The table holds 13 films that contain selenium. It lists their electron affinity, ionisation energy and band gap. VASP 6.6.1 was used to compute these with r2SCAN. A separate relaxation with PBEsol gave the crystal structures.

| crystal | crystal structure | film | electron affinity (eV) | ionisation energy (eV) | band gap (eV) |
|---|---|---|---|---|---|
| MgSe(11-20) | wurtzite | 6.3 Å | 2.9 | 6.4 | 3.5 |
| CaSe(001) | rock salt | 14.7 Å | 2.4 | 5.0 | 2.5 |
| MgCd4Te3Se2(100) | I-4m2 | 4.5 Å | 3.3 | 5.6 | 2.3 |
| AlAgSeS(010) | Cc | 8.2 Å | 3.7 | 6.0 | 2.2 |
| Mg2SeS(11-20) | R-3m | 7.5 Å | 3.3 | 5.4 | 2.1 |
| Cd5TeSe2S2(100) | Imm2 | 8.6 Å | 4.0 | 6.0 | 2.0 |
| MgHgTeSe(11-20) | R3m | 8.9 Å | 4.1 | 5.7 | 1.6 |
| SnPbSeS(11-20) | R3m | 8.4 Å | 3.5 | 4.6 | 1.1 |
| Ga2HgSe2(010) | C2/m | 7.5 Å | 3.9 | 4.8 | 0.9 |
| PdSeS(100) | Pca2_1 | 5.8 Å | 4.7 | 5.5 | 0.9 |
| Sn2SeS(100) | Pmn2_1 | 6.2 Å | 4.3 | 5.0 | 0.7 |
| RuSe2(001) | Pa-3 | 11.9 Å | 4.5 | 5.1 | 0.6 |
| Cu2GeSe3(010) | Cc | 11.8 Å | 4.7 | 5.0 | 0.3 |

Of all crystals here, MgSe(11-20) has the largest band gap. Its value is 3.5 eV. The smallest band gap is that of Cu2GeSe3(010), at 0.3 eV. Crystals with a larger band gap mostly have a smaller electron affinity. This is a tendency, not a strict rule. Compare Cd5TeSe2S2(100) with SnPbSeS(11-20). The band gap is larger for Cd5TeSe2S2(100), at 2.0 eV against 1.1 eV. The electron affinity of Cd5TeSe2S2(100), 4.0 eV, is nevertheless larger than that of SnPbSeS(11-20), 3.5 eV.